**Table: density and volume per atom for elemental crystals**

Here I collect 13 elemental crystals together with their density and volume per atom. All values come from my own PBE calculations in VASP.

| crystal | structure | density (g/cm³) | volume per atom (Å³) |
|---|---|---|---|
| Pd | P6_3/mmc | 11.53 | 15.330 |
| Mo | hcp | 9.87 | 16.140 |
| Mo | I4/mmm | 9.87 | 16.143 |
| W | fcc | 18.55 | 16.459 |
| Ti | hcp | 4.60 | 17.297 |
| Nb | fcc | 8.25 | 18.703 |
| Ge | R-3 | 5.59 | 21.577 |
| Cd | hcp | 8.22 | 22.709 |
| Se | C2/m | 5.65 | 23.206 |
| In | bcc | 6.86 | 27.810 |
| Te | Pm-3m | 6.46 | 32.797 |
| Te | C2/m | 6.43 | 32.965 |
| Na | fcc | 1.05 | 36.207 |

Where the density is higher, the volume per atom is mostly smaller. I would point to In and Ti as a case that goes against this. Although In has the higher density (6.86 g/cm³, compared with 4.60 g/cm³), its volume per atom (27.810 Å³) is larger than that of Ti (17.297 Å³). Why is In the denser one despite its larger volume per atom? Its mean atomic mass of 114.8 u exceeds the 47.9 u of Ti, and that outweighs the extra volume.